**Lattice parameter a, density and formation energy across crystals of space group Ia-3 that contain oxygen**

For 6 crystals of space group Ia-3 that contain oxygen, the table gives the lattice parameter a, density and formation energy as MACE-MPA-0 calculations in MACE yield them. The mean atomic mass in the table follows from the formula and not from the calculations.

\begin{tabular}{lrrrr}
\hline
crystal & a (Å) & density (g/cm³) & formation energy (eV/atom) & mean atomic mass (u) \\
\hline
In2O3 & 10.30 & 6.8 & -1.7471 & 55.5 \\
Ga2O3 & 9.38 & 6.0 & -1.9895 & 37.5 \\
Al2O3 & 8.96 & 3.8 & -3.1528 & 20.4 \\
La2O3 & 11.40 & 5.8 & -3.6264 & 65.2 \\
Gd2O3 & 10.85 & 7.5 & -3.6406 & 72.5 \\
Sc2O3 & 9.92 & 3.8 & -3.7119 & 27.6 \\
\hline
\end{tabular}

A higher mean atomic mass usually goes with a larger lattice parameter a, although the trend is not strict. One exception involves Ga2O3 and Sc2O3. Although Ga2O3 has the higher mean atomic mass, with 37.5 u against 27.6 u, its lattice parameter a of 9.38 Å is smaller than that of Sc2O3, 9.92 Å.